### Crystals that contain zinc: density of states near the Fermi level and density

We calculated density of states near the Fermi level and density for 12 crystals that contain zinc with PBEsol, using VASP 6.6.1, and put the results in the table below. The mean atomic mass follows directly from the chemical formula, so no calculation was needed for it.

```
crystal	structure	mean atomic mass (u)	DOS within 0.2 eV of the Fermi level (states/eV per atom)	density (g/cm³)
Na2ZnPt	P4/mmm	76.61	0.265	6.7
SrZn2Sb2	P-3m1	92.38	0.043	5.8
MgZnAg2	Heusler	76.36	0.259	7.8
ZnSiB2C	Pmn2_1	25.42	0.112	3.4
LiLaZn4Ge4	P4mm	69.79	0.193	6.2
Ta3Nb3Zn4	Amm2	108.31	0.893	11.1
ZnIrP2	R3m	79.89	0.402	7.1
Zr4ZnGeC2	P-6m2	65.87	0.570	6.7
CaZn2AsP	P2/m	55.35	0.252	4.3
MgZnCd2	Heusler	78.63	0.317	6.9
NaZn	CsCl type	44.18	0.434	3.3
Zn2SnSeS2	Imm2	65.43	0.208	5.7
```

The highest density in the table belongs to Ta3Nb3Zn4, at 11.1 g/cm³, and the lowest to NaZn, at 3.3 g/cm³. In most cases, a crystal with a higher density also has a higher mean atomic mass. MgZnAg2 and SrZn2Sb2 don't follow the trend. The density of MgZnAg2 is 7.8 g/cm³, that of SrZn2Sb2 5.8 g/cm³, yet MgZnAg2 has the lower mean atomic mass: 76.36 u against 92.38 u. The volume per atom is 26.5 Å³ for SrZn2Sb2 and 16.2 Å³ for MgZnAg2. Since density is mean atomic mass divided by volume per atom, the larger volume makes SrZn2Sb2 less dense, heavier atoms and all.